Log entry, point defects in crystals that contain gold: density of states near the Fermi level, change in volume per atom and distance to the site's neighbours

We ran r2SCAN calculations in the unnamed plane-wave code on 14 point defects in crystals that contain gold and collected their density of states near the Fermi level, change in volume per atom and distance to the site's neighbours in the table below.

| crystal | crystal structure | defect | DOS within 0.4 eV of the Fermi level (states/eV per atom) | change in volume (%) | mean distance to neighbours (Å) |
|---|---|---|---|---|---|
| K2AuBr4 | P4/mmm | Rb-doped, cell of 28 atoms | 0.314 | 1.3 | 3.485 |
| Ag6Au7 | R-3m | Cd-doped, cell of 52 atoms | 0.249 | 0.3 | 3.243 |
| LaAu | Cmcm | Ag-doped, −0.5% biaxial strain in the (001) plane, cell of 24 atoms | 0.740 | 0.2 | 3.192 |
| LuInAu2 | Heusler | Ag-doped, cell of 32 atoms | 0.338 | 0.1 | 3.006 |
| Ca3Au3Sb2P | P-6 | 25% S | 0.172 | −0.2 | 3.001 |
| Ti3Au | Pm-3n | Hf-doped, cell of 32 atoms | 0.998 | 1.0 | 2.994 |
| AuSn | NiAs type | 6.25% Y | 0.341 | 0.5 | 2.953 |
| Au | fcc | 3.7% Ca | 0.301 | 1.4 | 2.944 |
| Ag3Au | I4/mmm | In-doped, cell of 32 atoms | 0.257 | 0.8 | 2.934 |
| In3Ag2Au3Pd4 | Imm2 | 16.7% Hg | 0.312 | 0.0 | 2.911 |
| Cu2AuSn3 | Cm | 16.7% Pb | 0.344 | 1.7 | 2.816 |
| AgAu2Pt3 | C2 | 8.33% Li | 0.653 | −0.6 | 2.813 |
| Cu8Ag3AuSn4 | Cm | Pt-doped, cell of 32 atoms | 0.282 | −0.6 | 2.785 |
| Zn5Au | P-62m | 3.33% Al | 0.216 | 1.1 | 2.756 |

Plotting the distance to the site's neighbours against the density of states near the Fermi level for this set gives no clear pattern. Of all the entries, Hf-doped Ti3Au has the highest density of states near the Fermi level, at 0.998 states/eV per atom, and Ca3Au3Sb2P with 25% S has the lowest, at 0.172 states/eV per atom.